Crystals that contain germanium: shortest interatomic distance, density and width of the top valence band

Calculated shortest interatomic distance, density and width of the top valence band are tabulated for 10 crystals that contain germanium. Calculations were done with PBEsol in the unnamed plane-wave code. The mean atomic mass is not a calculated result. It follows from the formula.

```
crystal	shortest distance (Å)	density (g/cm³)	mean atomic mass (u)	top valence band width (eV)
GeSe (GeS type)	2.559	6.0	76	1.97
ZnGeAs2 (chalcopyrite)	2.436	5.3	72	1.50
BaAg2GeS4 (I-42m)	2.224	5.1	69	1.42
SiGe (wurtzite)	2.393	3.9	50	3.48
ZnGeP2 (chalcopyrite)	2.334	4.2	50	1.50
ZnCu2GeS4 (I-4)	2.256	4.5	49	0.99
In2Ge2O7 (C2/m)	1.735	5.7	44	0.25
Mg2Ge (antifluorite)	2.756	3.1	40	2.73
GeO2 (rutile)	1.884	6.1	35	1.90
GeF4 (I-43m)	1.701	2.8	30	0.39
```

- Where the shortest interatomic distance is larger, the width of the top valence band is usually larger as well.
- Against this trend, the width of the top valence band of GeSe (1.97 eV) is smaller than that of SiGe (3.48 eV), even though the shortest interatomic distance of GeSe (2.559 Å) is larger than that of SiGe (2.393 Å).
- Mg2Ge has the largest shortest interatomic distance in the table, at 2.756 Å. GeF4 has the smallest, at 1.701 Å.